## Bulk moduli calculated for crystals with the cubic perovskite structure

We report here the bulk moduli of 10 crystals with the cubic perovskite structure, as calculated at the LDA level in the unnamed plane-wave code. The mean atomic mass is not a calculated quantity but follows directly from the chemical formula.

```json
[
  {"crystal": "CsPbBr3", "mean atomic mass (u)": 116.0, "bulk modulus (GPa)": 25},
  {"crystal": "CsCdCl3", "mean atomic mass (u)": 70.3, "bulk modulus (GPa)": 43},
  {"crystal": "CsCaF3", "mean atomic mass (u)": 46.0, "bulk modulus (GPa)": 65},
  {"crystal": "KCdF3", "mean atomic mass (u)": 41.7, "bulk modulus (GPa)": 74},
  {"crystal": "TlCdF3", "mean atomic mass (u)": 74.8, "bulk modulus (GPa)": 80},
  {"crystal": "RbMnF3", "mean atomic mass (u)": 39.5, "bulk modulus (GPa)": 83},
  {"crystal": "BaLiF3", "mean atomic mass (u)": 40.3, "bulk modulus (GPa)": 93},
  {"crystal": "RbZnF3", "mean atomic mass (u)": 41.6, "bulk modulus (GPa)": 95},
  {"crystal": "PbTiO3", "mean atomic mass (u)": 60.6, "bulk modulus (GPa)": 206},
  {"crystal": "SrVO3", "mean atomic mass (u)": 37.3, "bulk modulus (GPa)": 218}
]
```

Of the crystals considered, SrVO3 has the highest bulk modulus, at 218 GPa, whereas CsPbBr3, at 25 GPa, has the lowest. A higher bulk modulus is, on the whole, accompanied by a lower mean atomic mass. PbTiO3 and RbMnF3 depart from this pattern: with 206 GPa against 83 GPa, PbTiO3 has the higher bulk modulus, yet its mean atomic mass of 60.6 u is higher than the 39.5 u found for RbMnF3. A further exception is TlCdF3: its bulk modulus of 80 GPa is higher than that of CsCaF3 (65 GPa), yet its mean atomic mass, 74.8 u, is higher than the 46.0 u found for CsCaF3. The 3 crystals that contain caesium have a mean bulk modulus of 44 GPa, compared with 121 GPa for the remainder.